Below are 10 crystals of space group P4mm that contain oxygen. Their density of states near the Fermi level, formation energy and mean nearest-neighbour distance come from calculations with LDA in SIESTA 5.4.2.

| crystal | DOS within 0.2 eV of the Fermi level (states/eV per atom) | formation energy (eV/atom) | mean nearest-neighbour distance (Å) |
|---|---|---|---|
| CoIrSb2O6 | 0.6 | −1.09 | 2.0034 |
| RuBiO3 | 0.5 | −1.16 | 2.0575 |
| CoRhSb2O6 | 0.5 | −1.17 | 1.9853 |
| GeSnBr2O2 | 0.5 | −1.27 | 2.4312 |
| GaInO2 | 0.4 | −1.35 | 2.0436 |
| GeSnCl2O2 | 0.4 | −1.31 | 2.3808 |
| BaSrPb2O6 | 0.3 | −2.00 | 2.2339 |
| BaZrNbSnO6 | 0.3 | −3.05 | 2.1788 |
| BaZrNbPbO6 | 0.2 | −3.11 | 2.1927 |
| BaSrZrNbO6 | 0.2 | −3.57 | 2.1861 |

CoIrSb2O6 has the highest formation energy in the table, at −1.09 eV/atom. BaSrZrNbO6 has the lowest formation energy, at −3.57 eV/atom. The formation energy and the density of states near the Fermi level tend to rise together. A crystal with a higher formation energy usually has a higher density of states near the Fermi level too. We split the table into two groups. The 3 crystals that contain niobium have a mean formation energy of −3.24 eV/atom. The others average −1.34 eV/atom.

These results say nothing about whether the crystals can be made. Some of them exist only on paper.